**Calculated values of densities of states near the Fermi level for crystals of space group P3m1**

We calculated the densities of states near the Fermi level of 9 crystals of space group P3m1 with revTPSS in VASP. The table reports the results. Before these calculations, the structures were relaxed with rev-vdW-DF2. The mean atomic mass in the table comes from the chemical formula, not from the calculations.

| crystal | DOS within 0.2 eV of the Fermi level (states/eV per atom) | mean atomic mass (u) |
|---|---|---|
| AlBPN | 0.124 | 20.69 |
| InB3P2N2 | 0.219 | 29.65 |
| AlBSbN | 0.262 | 43.39 |
| InBSbN | 0.299 | 65.35 |
| TiW2Se3S3 | 0.346 | 83.18 |
| InBPN | 0.348 | 42.65 |
| ScGaGe2Te5 | 0.358 | 99.77 |
| Mn2PI | 0.385 | 66.94 |
| WPbTe2S2 | 0.564 | 118.39 |

As a rule, a higher mean atomic mass goes with a higher density of states near the Fermi level, though the rule need not hold for every pair. Compare InBSbN with InBPN. The mean atomic mass is 65.35 u for InBSbN and 42.65 u for InBPN. The density of states near the Fermi level, however, is 0.299 states/eV per atom for InBSbN and 0.348 states/eV per atom for InBPN, so it is lower for InBSbN.